**Point defects in crystals that contain silver compared by maximum shift of a host atom, maximum gap near the Fermi level, defect formation energy and outward shift of the neighbours**

Here you will find 7 point defects in crystals that contain silver, each with its maximum shift of a host atom, maximum gap near the Fermi level, defect formation energy and outward shift of the neighbours as calculated in VASP at the PBEsol level.

| crystal | crystal structure | defect | max. shift of a host atom (Å) | max. gap near the Fermi level (eV) | defect formation energy (eV) | mean outward shift of neighbours (Å) |
|---|---|---|---|---|---|---|
| AgSbS2 | C2/c | Ag-on-S antisite (next to 2 Ag and 1 Sb), cell of 32 atoms | 0.76 | 0.6 | 2.16 | -0.03 |
| AgHF2 | R-3m | Ag vacancy, cell of 31 atoms | 0.32 | 1.6 | 0.19 | 0.26 |
| Ag2S | Cmcm | Ag-on-S antisite, −1% biaxial strain in the (001) plane, cell of 24 atoms | 1.05 | 0.3 | 1.31 | 0.02 |
| AlGaAg2Te4 | I-4 | Ag vacancy (site 2 of 2), cell of 31 atoms | 0.24 | 0.8 | 0.66 | -0.22 |
| LiTa2AgO6 | R3 | Ag vacancy, cell of 39 atoms | 0.14 | 2.3 | 0.38 | -0.01 |
| CoAgO2 | R-3m | O vacancy, cell of 27 atoms | 0.65 | 0.4 | 3.05 | -0.21 |
| TaNbAg2O6 | R-3 | Ta-on-Nb antisite, cell of 40 atoms | 0.01 | 1.4 | -0.61 | 0.00 |

Crystals with a larger maximum shift of a host atom mostly have a smaller maximum gap near the Fermi level. It does not hold for the Ag-on-S antisite in AgSbS2 and the O vacancy in CoAgO2. Here the crystal with the larger maximum shift of a host atom, the Ag-on-S antisite in AgSbS2 (0.76 Å against 0.65 Å), is also the one whose maximum gap near the Fermi level is larger (0.6 eV against 0.4 eV). Looking at the maximum gap near the Fermi level, the Ag-on-S antisite in Ag2S is at the low end of the table with 0.3 eV and the Ag vacancy in LiTa2AgO6 at the high end with 2.3 eV.

The defect energies are for neutral defects and for atoms exchanged with the pure elements.